Table of bulk modulus and minimum optical phonon frequency for crystals with the Heusler structure

We calculate the bulk modulus and minimum optical phonon frequency of 12 crystals with the Heusler structure. We use PBEsol and run the calculations in GPAW. The table below shows the results.

| crystal | bulk modulus (GPa) | min. optical phonon at Γ (cm⁻¹) |
|---|---|---|
| GaCo2Re | 245.33 | 170 |
| Ni2AgGe | 176.91 | 159 |
| AlRu2W | 277.46 | 148 |
| LiCd2Pt | 101.00 | 128 |
| KLi2Sb | 26.84 | 124 |
| Zn2AgAu | 131.60 | 101 |
| KNa2As | 22.75 | 98 |
| Li2InAg | 45.04 | 87 |
| LaTlHg2 | 61.07 | 70 |
| CsNa2As | 21.04 | 62 |
| CsNa2Bi | 16.89 | 53 |
| KAg2Sb | 49.16 | 49 |

The minimum optical phonon frequency and the bulk modulus tend to rise together. A higher minimum optical phonon frequency usually goes with a higher bulk modulus. An exception is KLi2Sb against LaTlHg2: KLi2Sb has the higher minimum optical phonon frequency of the two (124 cm⁻¹ against 70 cm⁻¹), yet its bulk modulus of 26.84 GPa is lower than that of LaTlHg2 (61.07 GPa). The bulk modulus ranges from 16.89 GPa for CsNa2Bi to 277.46 GPa for AlRu2W. The 3 crystals that contain sodium have a mean bulk modulus of 20.23 GPa. The others have a mean of 123.82 GPa.